## Worked example: ionisation energy and band gap of films with (100) faces that contain germanium

We start from 8 films with (100) faces that contain germanium. For each of them the table gives the ionisation energy and band gap, calculated at the PBE level with VASP 6.6.1.

```
crystal,crystal structure,film,ionisation energy (eV),band gap (eV)
Ge4Sn(100),C2/m,"12.1 Å, H-capped",4.45,0.37
SiGe(100),Pmma,"15.8 Å, H-capped",4.48,0.82
SiGe5(100),Imm2,"8.1 Å, H-capped",4.54,1.03
SiGe2(100),Pmn2_1,"8.0 Å, H-capped",4.59,1.26
Si4GeSn(100),Imm2,"4.0 Å, H-capped",4.79,1.52
Si2Ge(100),C2/m,"5.9 Å, H-capped",4.88,1.52
GeSnO4(100),Pmn2_1,6.2 Å,7.57,1.24
SiGeO4(100),P-42_1m,6.5 Å,8.44,2.85
```

Crystals with a higher ionisation energy mostly have a larger band gap as well, although this is a tendency rather than a strict rule. GeSnO4(100) and Si4GeSn(100) go against this. The ionisation energy is higher for GeSnO4(100) (7.57 eV) than for Si4GeSn(100) (4.79 eV), whereas the band gap of GeSnO4(100), 1.24 eV, is smaller than that of Si4GeSn(100), 1.52 eV. Of the crystals in the table, SiGeO4(100) has the largest band gap, 2.85 eV, and Ge4Sn(100) has the smallest, 0.37 eV.